The table lists 16 sulfur-doped crystals. For each, it gives the change in volume per atom, substitution energy and distance to the site's neighbours. All values were calculated with PBEsol in Quantum ESPRESSO.

```
crystal     crystal structure                                                              defect  change in volume (%)  substitution energy (eV)  mean distance to neighbours (Å)
Rb2Te            antifluorite                                           S-doped, cell of 24 atoms                 -3.24                      0.00                           3.4564
Y2PCl3                 P4/mmm                                           S-doped, cell of 24 atoms                 -0.61                     -2.24                           2.7692
PbSe                rock salt                                           S-doped, cell of 32 atoms                 -0.59                      0.00                           2.9981
InAs                rock salt                                           S-doped, cell of 32 atoms                 -0.46                     -1.24                           2.7990
TaNb5As3P3                 C2                                           S-doped, cell of 36 atoms                 -0.08                     -0.29                           2.5373
AgCl                     R-3m  S-doped, +2.4% biaxial strain in the (111) plane, cell of 32 atoms                  0.26                      1.07                           2.5038
Li3Zr2Ir3B                R3m                                           S-doped, cell of 36 atoms                  1.39                     -0.23                           2.2538
LaC2                   I4/mmm                                           S-doped, cell of 24 atoms                  1.61                     -1.02                           1.7092
ZnHgO2                   P3m1                                           S-doped, cell of 36 atoms                  2.96                      0.82                           2.3357
ZrN                 rock salt                                           S-doped, cell of 32 atoms                  2.99                      2.34                           2.4647
Zr3NbN4                  Cmmm                                           S-doped, cell of 32 atoms                  3.00                      2.50                           2.4522
Hf2TiCN2                 P3m1                                           S-doped, cell of 24 atoms                  3.29                      0.16                           2.3935
LaBN2                     P-1                                           S-doped, cell of 24 atoms                  3.69                      1.65                           1.8231
Hf2Mo2CN                 Cmmm                                           S-doped, cell of 24 atoms                  3.86                      2.46                           2.3340
Sc5AlN6                  P2/m                                           S-doped, cell of 24 atoms                  4.20                      1.58                           2.3809
Al2GaF9                  Cmmm                                           S-doped, cell of 24 atoms                  5.06                      6.87                           2.2074
```

S-doped Al2GaF9 has the largest change in volume per atom in the table, at 5.06 %. S-doped Rb2Te has the smallest, at -3.24 %. There is a trend here. Where the change in volume per atom is larger, the substitution energy is mostly higher as well. S-doped Sc5AlN6 and S-doped Zr3NbN4 break this trend. S-doped Sc5AlN6 has the larger change in volume per atom of the two, 4.20 % against 3.00 %. Yet its substitution energy is lower: 1.58 eV against 2.50 eV. Split the table into two groups. The 6 crystals that contain nitrogen have a mean change in volume per atom of 3.50 %. The rest average 0.63 %.

All defects here carry no charge. Atoms are exchanged with the pure elements.